Computed shear modulus, elastic constant C11 and transverse speed of sound for crystals of space group I4/m

The table lists shear modulus, elastic constant C11 and transverse speed of sound for 8 crystals of space group I4/m. We compute all values with SevenNet-l3i5 in SevenNet.

| crystal | shear modulus (GPa) | C11 (GPa) | transverse speed of sound (km/s) |
|---|---|---|---|
| Mg5TeS4 | 37.4 | 115.09 | 3.41 |
| Hf5Se4 | 35.1 | 104.71 | 1.86 |
| Zr5Se4 | 32.0 | 92.67 | 2.26 |
| Hf4CrN5 | 76.2 | 339.79 | 2.50 |
| Ba4CaO5 | 37.2 | 119.01 | 2.62 |
| Pd4W | 54.9 | 273.47 | 2.03 |
| CrNi4 | 83.3 | 311.84 | 3.09 |
| Ti5Se4 | 34.2 | 113.95 | 2.48 |

We see a general tendency for a higher elastic constant C11 to go with a higher shear modulus. Hf4CrN5 and CrNi4 do not fit the tendency. With the higher elastic constant C11 (339.79 GPa against 311.84 GPa), Hf4CrN5 still has the lower shear modulus (76.2 GPa against 83.3 GPa).